## Crystals of space group Cm that contain nitrogen: volumes per atom

The table lists the volumes per atom of 11 crystals of space group Cm that contain nitrogen, calculated with GFN1-xTB in tblite 0.8.0. Unlike the other columns, the mean atomic mass is determined by the formula alone.

| crystal | volume per atom (Å³) | mean atomic mass (u) |
|---|---|---|
| Al6As3P2N | 19.770 | 38.6 |
| Al3InAs3N | 19.510 | 54.3 |
| B4SbN3 | 10.353 | 25.9 |
| B4AsN3 | 7.745 | 20.0 |
| AlGa3As3N | 20.055 | 59.4 |
| In7As2P3N2 | 23.482 | 76.8 |
| Al2Ga2As2PN | 19.407 | 48.5 |
| YGa5N6 | 12.745 | 43.5 |
| GaIn3AsN3 | 18.012 | 66.4 |
| B4PN3 | 7.425 | 14.5 |
| In4AsN3 | 19.375 | 72.0 |

The volume per atom ranges from 7.425 Å³ for B4PN3 to 23.482 Å³ for In7As2P3N2. As a rule, though not without exception, the crystals with a larger volume per atom also show a higher mean atomic mass. The tendency does not hold for Al6As3P2N and GaIn3AsN3. Although Al6As3P2N has a larger volume per atom (19.770 Å³, against 18.012 Å³ for GaIn3AsN3), its mean atomic mass of 38.6 u is lower than the 66.4 u of GaIn3AsN3. In the series B4PN3 7.425 Å³, B4AsN3 7.745 Å³, B4SbN3 10.353 Å³, where one element moves down its group, the volume per atom rises at each step.